Calculated surface energy and mean nearest-neighbour distance of films with (11-20) faces

This exercise uses 8 films with (11-20) faces. Their surface energy and mean nearest-neighbour distance come from calculations with MACE-MPA-0 in MACE 0.3.16.

| crystal | crystal structure | film | surface energy (J/m²) | mean nearest-neighbour distance (Å) |
|---|---|---|---|---|
| SrMgTeSe(11-20) | R3m | 6.5 Å | 0.500 | 2.763 |
| Zr2AuIrSn2(11-20) | R3m | 4.5 Å | 1.307 | 2.710 |
| YTe(11-20) | NiAs type | 4.2 Å | 0.540 | 2.984 |
| Al3GaInAs5(11-20) | R3m | 8.2 Å | 0.545 | 2.475 |
| Al4GaAs5(11-20) | R3m | 8.1 Å | 0.632 | 2.451 |
| K4ZnP2(11-20) | R-3m | 8.5 Å | 0.306 | 2.775 |
| Nb2PC(11-20) | P6_3/mmc | 4.9 Å | 2.164 | 2.245 |
| NaNbO3(11-20) | R3c | 5.5 Å | 0.653 | 2.006 |

Of all the crystals, Nb2PC(11-20) has the highest surface energy. It is 2.164 J/m². At the other end stands K4ZnP2(11-20), with 0.306 J/m². Sort the crystals by mean nearest-neighbour distance. The surface energy then mostly falls. So a larger mean nearest-neighbour distance tends to mean a lower surface energy. The trend fails for Zr2AuIrSn2(11-20) and Al4GaAs5(11-20). Their mean nearest-neighbour distance values are 2.710 Å and 2.451 Å. Their surface energy values are 1.307 J/m² and 0.632 J/m². The surface energy of Zr2AuIrSn2(11-20) is higher, although its mean nearest-neighbour distance is larger.